Minimum direct gaps for a set of crystals of space group R-3m that contain oxygen

This section collects minimum direct gaps for 15 crystals of space group R-3m that contain oxygen. The values are results of PBEsol calculations carried out with SIESTA. Unlike the other columns, the mean atomic mass is taken from the formula and not from the calculations.

| crystal | minimum direct gap (eV) | mean atomic mass (u) |
|---|---|---|
| NaLaO2 | 4.346 | 48.47 |
| KYO2 | 4.193 | 40.00 |
| MgO | 3.880 | 20.15 |
| K2CdSe2O6 | 3.764 | 40.41 |
| KLaO2 | 3.725 | 52.50 |
| SrCaO2 | 3.476 | 39.92 |
| RbLaO2 | 3.328 | 64.09 |
| Mg3ZnO4 | 3.288 | 25.29 |
| Zr3SiO8 | 2.360 | 35.81 |
| Zr3GeO8 | 2.249 | 39.52 |
| HfTiO4 | 1.822 | 48.39 |
| YZnPO | 1.402 | 50.31 |
| Zn2GaIn3O8 | 1.395 | 48.07 |
| NaCoO2 | 0.812 | 28.48 |
| Zn3CdO4 | 0.515 | 46.57 |

At the upper end of the minimum direct gap column stands NaLaO2 with 4.346 eV. At the lower end stands Zn3CdO4 with 0.515 eV. No clear connection between the mean atomic mass and the minimum direct gap can be seen in these data.

For NaLaO2 4.346 eV, KLaO2 3.725 eV, RbLaO2 3.328 eV, where a single element is exchanged for heavier members of its group, each step lowers the minimum direct gap. The mean atomic mass is almost equal for KYO2 (40.00 u) and Zr3GeO8 (39.52 u), whereas the minimum direct gap is 4.193 eV for the former and 2.249 eV for the latter.